### On the minimum direct gap and mean nearest-neighbour distance of single layers

The following table gives calculated values of the minimum direct gap and mean nearest-neighbour distance for 8 single layers. All calculations were carried out with revPBE+D3 in SIESTA 5.4.2.

```
crystal   minimum direct gap (eV)  mean nearest-neighbour distance (Å)
SnS2                        1.821                               2.6172
BiSbTe2S                    1.214                               2.9775
As2S3                       1.231                               2.3730
As2Se3                      0.947                               2.5701
PbBi2Se4                    1.301                               2.9808
Sb2Te3                      0.928                               3.0691
SrBi2Se4                    1.590                               2.9787
As2Te3                      0.719                               2.7765
```

Among the crystals of the table, Sb2Te3 had the largest mean nearest-neighbour distance, at 3.0691 Å, and As2S3 the smallest, at 2.3730 Å. Across these crystals, the mean nearest-neighbour distance did not follow the minimum direct gap in any recognisable way.